## Calculated band gaps for crystals that contain sulfur

Below are band gaps for 6 crystals that contain sulfur. The values come from DD-PBE0 calculations run in the unnamed code. The crystal structures were relaxed beforehand with HSE06. Mean atomic masses come from the formulas, not from the calculations.

| crystal | band gap (eV) | mean atomic mass (u) |
|---|---|---|
| SiS2 (I-42d) | 4.7 | 30.74 |
| ZnS (zinc blende) | 3.4 | 48.72 |
| Ga2SiS (I-42d) | 1.9 | 49.90 |
| Ga4SiGeS2 (I-4) | 1.5 | 55.47 |
| GaCuS2 (R-3m) | 1.5 | 49.35 |
| Ga2GeS (I-42d) | 1.1 | 61.03 |

Sorting by band gap brings out an inverse trend. A larger band gap generally means a lower mean atomic mass. Against the trend, Ga2SiS has a larger band gap than GaCuS2, 1.9 eV against 1.5 eV, and a mean atomic mass that is higher, 49.90 u against 49.35 u.